**Worked example: minimum optical phonon frequency and longitudinal speed of sound of crystals of space group Cm that contain sulfur**

The minimum optical phonon frequency and longitudinal speed of sound of 9 crystals of space group Cm that contain sulfur appear in the table that follows. They come from calculations with PET-MAD-S 1.6, carried out in UPET. Unlike the other columns, the mean atomic mass needs no calculation beyond the formula itself.

```
crystal      mean atomic mass (u)  min. optical phonon at Γ (cm⁻¹)  longitudinal speed of sound (km/s)
ZnHg2SeS2                   101.6                            23.17                               3.463
Cd2HgSeS2                    94.8                            28.05                               3.524
Ge5Te4S                      90.6                            40.95                               3.224
Cs2Rb2Se3S3                  77.0                            38.71                               2.663
Zr2Hf2SeS7                   70.2                            55.60                               4.129
Mg7Te5SeS                    65.7                            39.93                               4.062
Hf2Ti2SeS7                   63.0                            63.00                               4.237
Rb2K2Se3S3                   58.2                            42.88                               2.991
CaMg2CdS4                    41.2                            57.98                               5.145
```

Crystals with a higher minimum optical phonon frequency tend, on the whole, to have a lower mean atomic mass. Compare Ge5Te4S with Cs2Rb2Se3S3: Ge5Te4S has the higher minimum optical phonon frequency, 40.95 cm⁻¹ as against 38.71 cm⁻¹, and yet its mean atomic mass (90.6 u) is higher than that of Cs2Rb2Se3S3 (77.0 u). Looking down the minimum optical phonon frequency column, the values run from 23.17 cm⁻¹ for ZnHg2SeS2 up to 63.00 cm⁻¹ for Hf2Ti2SeS7.